The values in this table are densities of states near the Fermi level for 7 crystals that contain silicon, calculated in VASP 6.6.1 at the r2SCAN level. The mean atomic mass in the table is not a calculated result. It follows directly from the formula.

| crystal | DOS within 0.2 eV of the Fermi level (states/eV per atom) | mean atomic mass (u) |
|---|---|---|
| SiGe2Pb (P3m1) | 0.100 | 95.14 |
| Ni3RuSiGe3 (Pm) | 0.257 | 65.39 |
| MnHgSi (half-Heusler) | 0.296 | 94.54 |
| VWSi4 (Cmmm) | 0.304 | 57.85 |
| TiWSi2Ge2 (Amm2) | 0.356 | 72.19 |
| TiNbMo2Si4 (Pmm2) | 0.476 | 55.63 |
| HfV2NiSi4 (Pm) | 0.567 | 56.43 |

The density of states near the Fermi level is highest for HfV2NiSi4, with 0.567 states/eV per atom, and lowest for SiGe2Pb, with 0.100 states/eV per atom. In most cases, a crystal whose density of states near the Fermi level is higher has a mean atomic mass that is lower. MnHgSi and Ni3RuSiGe3 are a case where the trend breaks. Although MnHgSi has the higher density of states near the Fermi level, at 0.296 states/eV per atom versus 0.257 states/eV per atom, its mean atomic mass is higher, at 94.54 u versus 65.39 u. If you take only the 3 crystals that contain germanium, their mean density of states near the Fermi level is 0.238 states/eV per atom. For the others it is 0.411 states/eV per atom.